Table of minimum direct gap, electron affinity and ionisation energy for sheets that contain selenium

The table lists the minimum direct gap, electron affinity and ionisation energy of 15 sheets that contain selenium, calculated with r2SCAN in VASP. The geometries are those obtained from an earlier relaxation with r2SCAN+D3(BJ).

| crystal | form | minimum direct gap (eV) | electron affinity (eV) | ionisation energy (eV) |
|---|---|---|---|---|
| AlSe | 4 layers | 2.6 | 3.47 | 5.10 |
| GaSe | 2 layers | 2.2 | 3.62 | 5.34 |
| Ga2SeS | 2 layers | 2.3 | 3.67 | 5.91 |
| GeAsSe | 2 layers | 2.1 | 3.79 | 5.89 |
| InSe | 2 layers | 2.1 | 3.80 | 5.65 |
| WMoSe2S2 | 3 layers | 1.5 | 4.12 | 5.26 |
| Sb4Te5Se | 2 layers | 0.5 | 4.33 | 4.86 |
| Bi2Te2Se | 2 layers | 0.8 | 4.55 | 5.37 |
| PtSe2 | 2 layers | 1.2 | 4.61 | 5.26 |
| Bi2Sb4Te3Se6 | single layer | 1.2 | 4.62 | 5.61 |
| Bi2TeSe2 | turned 180°, Se over Te | 1.2 | 4.69 | 5.84 |
| ZrHf4Se10 | 2 layers | 1.3 | 5.03 | 5.89 |
| Hf3SeS5 | 3 layers | 1.9 | 5.11 | 6.52 |
| Sn3Se4S2 | 2 layers | 1.2 | 5.24 | 6.39 |
| HfTiSe2S2 | single layer | 0.2 | 5.59 | 5.78 |

At the upper end of the range of electron affinity lies HfTiSe2S2 with 5.59 eV. At the lower end lies AlSe with 3.47 eV. A tendency is seen for the minimum direct gap to be smaller where the electron affinity is larger. One deviation is found for Hf3SeS5 and Sb4Te5Se. The electron affinity is 5.11 eV for Hf3SeS5 and 4.33 eV for Sb4Te5Se, while the minimum direct gap is 1.9 eV and 0.5 eV, so the minimum direct gap of Hf3SeS5 is larger despite its larger electron affinity.